# Calculated electron affinity, ionisation energy and band gap of films with (100) faces

Calculated values (PBE0, the unnamed code) of the electron affinity, ionisation energy and band gap for 6 films with (100) faces follow. Structures had been relaxed with PBEsol before these calculations.

```
crystal         crystal structure    film  electron affinity (eV)  ionisation energy (eV)  band gap (eV)
CeYAg2Se4(100)               C2/m  12.3 Å                   2.876                     5.9            3.1
KLaTi2O6(100)               I-42m  10.9 Å                   2.859                     7.6            4.7
TiO2(100)                    Pbcn   4.5 Å                   3.906                     9.4            5.5
ScTaO4(100)                  Cmmm  13.3 Å                   5.118                     8.2            3.0
NaScZn4N4(100)               P2/m  17.3 Å                   1.768                     4.4            2.7
Bi2SeO2(100)               I4/mmm   3.9 Å                   2.799                     5.8            3.0
```

The tendency is clear but not strict: a higher ionisation energy usually means a larger band gap. Compare ScTaO4(100) with CeYAg2Se4(100): ionisation energy 8.2 eV against 5.9 eV, band gap 3.0 eV against 3.1 eV. The ionisation energy of ScTaO4(100) is higher, yet its band gap is smaller. The largest band gap in the table belongs to TiO2(100) (5.5 eV), the smallest to NaScZn4N4(100) (2.7 eV).